## Calculated band gaps of crystals of three elements

The band gaps shown here for 11 crystals of three elements are calculated values. PySCF 2.15.1 was used, with PBE0 as the method. The crystal structures had been relaxed with PBEsol before these calculations. The mean atomic mass is not a calculated result but follows from the formula.

| crystal | structure | band gap (eV) | mean atomic mass (u) |
|---|---|---|---|
| ZrSiO4 | F-43m | 7.261 | 30.55 |
| BaHF | half-Heusler | 5.840 | 52.45 |
| SnSiO4 | F-43m | 5.456 | 35.13 |
| ScGaN2 | P3m1 | 4.104 | 35.67 |
| KAlTe2 | I4/mcm | 3.018 | 80.32 |
| LiZnP | half-Heusler | 2.639 | 34.43 |
| TaCu3Te4 | P-43m | 2.562 | 110.25 |
| Cd4Te3Se | R3m | 1.656 | 113.93 |
| BaCu2S2 | I4/mmm | 1.539 | 65.71 |
| CsSnI3 | cubic perovskite | 1.383 | 126.46 |
| Hg4TeS3 | P-43m | 0.000 | 128.27 |

Of all crystals in the table, Hg4TeS3 has the smallest band gap (0.000 eV) and ZrSiO4 the largest (7.261 eV). A tendency can be seen for the mean atomic mass to be lower in crystals whose band gap is larger. BaHF and LiZnP go against this. Although the band gap of BaHF (5.840 eV) is larger than that of LiZnP (2.639 eV), a higher mean atomic mass is obtained for BaHF: 52.45 u against 34.43 u. Likewise, TaCu3Te4 is found to have a larger band gap than BaCu2S2 (2.562 eV and 1.539 eV, respectively), yet a mean atomic mass that is higher (110.25 u and 65.71 u). Averaged over the 4 crystals that contain tellurium, the band gap is 1.809 eV. For the remaining crystals, the average is 4.032 eV.